For 7 crystals that contain aluminium, bulk modulus and basal-plane lattice thermal conductivity at 300 K were calculated with VASP at the PBEsol level, and the results are collected below.

```
crystal,structure,bulk modulus (GPa),basal-plane lattice thermal conductivity at 300 K (W/(m K))
Al2CdSe4,I-4,36.6,4
AlF3,R-3c,40.5,16
AlIn3Sb4,P3m1,41.5,9
LiAlGeO4,I-4,60.5,9
LiAlC2O6,R-3,83.7,12
AlIn2N3,I-4m2,155.1,81
AlAgO2,P6_3/mmc,171.2,46
```

The highest bulk modulus in the table belongs to AlAgO2, at 171.2 GPa, and the lowest to Al2CdSe4, at 36.6 GPa. Looking across the table, basal-plane lattice thermal conductivity at 300 K and bulk modulus tend to rise together, although the trend is not strict. Against this trend, AlF3 has a higher basal-plane lattice thermal conductivity at 300 K than LiAlGeO4 (16 W/(m K) and 9 W/(m K)), but its bulk modulus of 40.5 GPa is lower than the 60.5 GPa of LiAlGeO4.